## Refractive index and band gap for a set of crystals with the half-Heusler structure

Below are calculated values of refractive index and band gap for 6 crystals with the half-Heusler structure. The calculations used PBE in Quantum ESPRESSO 7.5. All calculations start from structures that had been relaxed with PBEsol. The mean atomic mass needs no calculation. The formula fixes it.

```
crystal	long-wavelength refractive index	mean atomic mass (u)	band gap (eV)
HfPtSi	3.89	133.9	1.3
ZrPtSi	4.01	104.8	1.4
TiPtSi	4.23	90.3	0.9
HfNF	2.43	70.5	4.0
ZrNF	2.59	41.4	3.2
TiNF	3.23	27.0	1.6
```

Where the refractive index is higher, the band gap is mostly smaller. Compare ZrPtSi with HfPtSi. The refractive index of ZrPtSi is higher, at 4.01 versus 3.89. Its band gap, at 1.4 eV versus 1.3 eV, is larger all the same. TiPtSi 0.9 eV, ZrPtSi 1.4 eV, HfPtSi 1.3 eV: one element is replaced by the one below it in the same group. The band gap follows no single direction. HfNF has the largest band gap in the table, at 4.0 eV. TiPtSi has the smallest, at 0.9 eV. As a rule, PBE underestimates band gaps compared with measurement.